### Shear modulus and minimum optical phonon frequency of crystals that contain aluminium: calculated values

The table lists the shear modulus and minimum optical phonon frequency of 16 crystals that contain aluminium, which I calculated with EAM in LAMMPS.

| crystal | structure | shear modulus (GPa) | min. optical phonon at Γ (cm⁻¹) |
|---|---|---|---|
| Al3Cu2Pt | Fmm2 | 18.07 | 63.75 |
| AlCu5 | P2/m | 52.79 | 93.91 |
| Al5Cu | Pmmm | 33.53 | 81.06 |
| AlFeCo3Pd3 | P-4m2 | 50.09 | 108.28 |
| Al7Ag | Cmmm | 26.30 | 87.80 |
| TiAlCu | Imma | 29.92 | −35.86 |
| Al3Cu4 | R-3m | 25.46 | 48.08 |
| Ti2Al5Pt | P2 | 33.13 | 78.52 |
| Al7Co | C2/m | 26.98 | −93.24 |
| Al7Pt | Cmmm | 40.95 | 81.45 |
| Ti2Al3Cu | Cm | 32.84 | 116.31 |
| AlCo2Cu | P3m1 | 36.55 | 78.39 |
| Al5CoPt | Cm | 44.11 | 89.73 |
| Al5Ni | P2/m | 36.76 | 86.77 |
| Al4NiCu2 | R3m | 28.18 | 52.36 |
| Al8CoNi7 | Pmmm | 72.46 | 110.89 |

The shear modulus ranges from 18.07 GPa for Al3Cu2Pt to 72.46 GPa for Al8CoNi7. As a tendency, I see a higher minimum optical phonon frequency in the crystals whose shear modulus is higher. Compared with Ti2Al3Cu, Al7Pt has a higher shear modulus (40.95 GPa against 32.84 GPa) and still a minimum optical phonon frequency that is lower (81.45 cm⁻¹ against 116.31 cm⁻¹). For the 5 crystals that contain cobalt, the shear modulus averages 46.04 GPa, while the others average 32.54 GPa. The phonon frequencies below include negative values where the frequency is imaginary. For those structures, this form is not stable.